## Computed elastic constant C12 and shear modulus of crystals that contain titanium

For 13 crystals that contain titanium, the table reports the elastic constant C12 and shear modulus. These are calculated values: MACE was used with MACE-MPA-0+D3(BJ) throughout.

```
crystal              structure  C12 (GPa)  shear modulus (GPa)
Zr3Hf4TiS16              P-3m1       33.4                24.64
Ba2TiPbO6               P4/mmm       87.2                78.09
MgTiO3        cubic perovskite       94.8                73.59
SrTiO3        cubic perovskite      103.5               113.34
CaTiO3        cubic perovskite      103.7               104.30
BaSr2Ti3O9               P-3m1      106.2               112.57
BaSr2ZrTi2O9             P-3m1      106.4                99.28
TiNiGe            half-Heusler      109.9                70.50
Ba2Ti3PbO9               P-3m1      111.1               103.82
BaCaTi2O6                Fm-3m      115.5               112.12
HfTiPb2O6               P4/mmm      129.4                89.29
Ti2SnPbO6               P4/mmm      130.6                92.63
Ca2TiSnO6               P4/mmm      134.4                96.94
```

SrTiO3 has the highest shear modulus in this set, 113.34 GPa, while Zr3Hf4TiS16 has the lowest, 24.64 GPa. The shear modulus does not follow the elastic constant C12 in any clear way here. The shear modulus increases step by step along MgTiO3 73.59 GPa, CaTiO3 104.30 GPa, SrTiO3 113.34 GPa, where one element is exchanged for the one below it in the same group.